For 9 point defects in crystals that contain titanium, the table reports the outward shift of the neighbours, maximum shift of a host atom and density of states near the Fermi level. These are calculated values: the unnamed code was used with r2SCAN throughout.

```
crystal     crystal structure                                                       defect  mean outward shift of neighbours (Å)  max. shift of a host atom (Å)  DOS within 0.4 eV of the Fermi level (states/eV per atom)
TiZn3AgP4               P-43m                           Ti-on-P antisite, cell of 36 atoms                                  0.39                           2.16                                                        0.2
Ti4HgPbC2               P-6m2                   Ti vacancy (site 2 of 2), cell of 31 atoms                                  0.11                           0.11                                                        0.5
Zr2Ti3N5                 R-3m                   Ti vacancy (site 1 of 2), cell of 39 atoms                                  0.10                           0.11                                                        0.3
Ti3NbSi4                 Pmmm  Nb-on-Ti antisite (next to 8 Si and 4 Ti), cell of 32 atoms                                  0.03                           0.05                                                        0.6
Zr2HfTiSi8                 Cm                   Si vacancy (site 7 of 8), cell of 35 atoms                                  0.01                           0.09                                                        0.2
Ti5Ru4W                P4/mmm                   Ti vacancy (site 1 of 3), cell of 39 atoms                                  0.01                           0.12                                                        0.6
TiAl6Mo                  C2/m   Al vacancy (next to 8 Al, 2 Mo and 2 Ti), cell of 23 atoms                                 −0.02                           0.10                                                        0.4
Ti2NiPtSi2             Pmn2_1   Si vacancy (next to 3 Ni, 1 Pt and 5 Ti), cell of 23 atoms                                 −0.06                           0.19                                                        0.6
ZrTiSi2                Pmc2_1                                 Zr vacancy, cell of 31 atoms                                 −0.11                           0.15                                                        0.4
```

The Ti-on-P antisite in TiZn3AgP4 has the largest maximum shift of a host atom in this set, 2.16 Å, while the Nb-on-Ti antisite in Ti3NbSi4 has the smallest, 0.05 Å. The maximum shift of a host atom does not follow the density of states near the Fermi level in any clear way here.